# Calculated maximum atomic spin moment and maximum gap near the Fermi level for point defects in crystals that contain scandium

Here are calculated values for 8 point defects in crystals that contain scandium, covering maximum atomic spin moment and maximum gap near the Fermi level, obtained with LAK using VASP. The geometries used here come from an earlier relaxation with r2SCAN.

```
crystal	crystal structure	defect	max. spin moment of an atom (μB)	max. gap near the Fermi level (eV)
ScAlO3	R32	Zn-doped, cell of 40 atoms	0.122	4.908
Y3ScO6	R3	Ba-doped, cell of 30 atoms	0.206	4.826
Sc2AlGaO6	R3	Al vacancy, cell of 39 atoms	0.521	4.100
ScAlCu2O4	P-3m1	Sc vacancy, cell of 31 atoms	0.268	1.811
ScBiO3	R3c	Pb-doped, cell of 30 atoms	0.231	1.649
Sc2AlInN4	P-4m2	Al vacancy, cell of 31 atoms	0.172	1.392
ScInN2	P3m1	Pb-doped, cell of 36 atoms	0.149	0.874
Sc2InN3	C2/m	8.33% C	0.274	0.834
```

There is no obvious connection between the maximum gap near the Fermi level and the maximum atomic spin moment across these crystals. The maximum atomic spin moment spans from 0.122 μB for Zn-doped ScAlO3 up to 0.521 μB for the Al vacancy in Sc2AlGaO6.